Films that contain gallium: ionisation energy, electron affinity and band gap

Each row of the table is one of 11 films that contain gallium, and the columns give its ionisation energy, electron affinity and band gap. The numbers were calculated in GPAW with PBE0@PBE. Before these calculations, all structures had been relaxed with PBE.

| crystal | crystal structure | film | ionisation energy (eV) | electron affinity (eV) | band gap (eV) |
|---|---|---|---|---|---|
| BaGa2As2(010) | P2_1/c | 5.1 Å | 4.071 | 2.14 | 1.93 |
| AlGa4P5(100) | – | 9 Å, Ga at the surface | 5.352 | 2.82 | 2.54 |
| Ga5AsP4(010) | Cm | 3.9 Å | 6.305 | 3.06 | 3.25 |
| AlGaInAs3(010) | Imm2 | 4.2 Å | 5.992 | 3.26 | 2.73 |
| GaAs(10-10) | wurtzite | 7.0 Å | 5.716 | 3.29 | 2.43 |
| GaInP2(11-20) | R3m | 8.1 Å | 6.047 | 3.33 | 2.72 |
| GaInO3(0001) | R-3 | 4.8 Å | 6.983 | 3.50 | 3.49 |
| AlGa2As3(010) | Imm2 | 12.2 Å | 5.833 | 3.55 | 2.28 |
| Al4GaAs2P3(100) | Imm2 | 7.9 Å | 6.311 | 3.65 | 2.66 |
| Al2GaP3(010) | Imm2 | 11.7 Å | 6.363 | 3.73 | 2.63 |
| AlGaWO6(100) | P-42_1m | 6.9 Å | 9.412 | 4.78 | 4.63 |

AlGaWO6(100) has the largest electron affinity in the table, at 4.78 eV. The smallest electron affinity belongs to BaGa2As2(010), at 2.14 eV. Across the table, a higher ionisation energy tends to go with a larger electron affinity. Ga5AsP4(010) and AlGa2As3(010) go against this tendency. Ga5AsP4(010) has the higher ionisation energy of the two (6.305 eV against 5.833 eV), yet its electron affinity (3.06 eV) is smaller than that of AlGa2As3(010) (3.55 eV). GaInO3(0001) and Al4GaAs2P3(100) also go against the tendency. The ionisation energy of GaInO3(0001) is 6.983 eV and that of Al4GaAs2P3(100) is 6.311 eV, while their electron affinities are 3.50 eV and 3.65 eV, so the electron affinity of GaInO3(0001) is smaller. If you separate the 6 crystals that contain aluminium from the others, their mean electron affinity is 3.63 eV, against 3.06 eV for the remainder.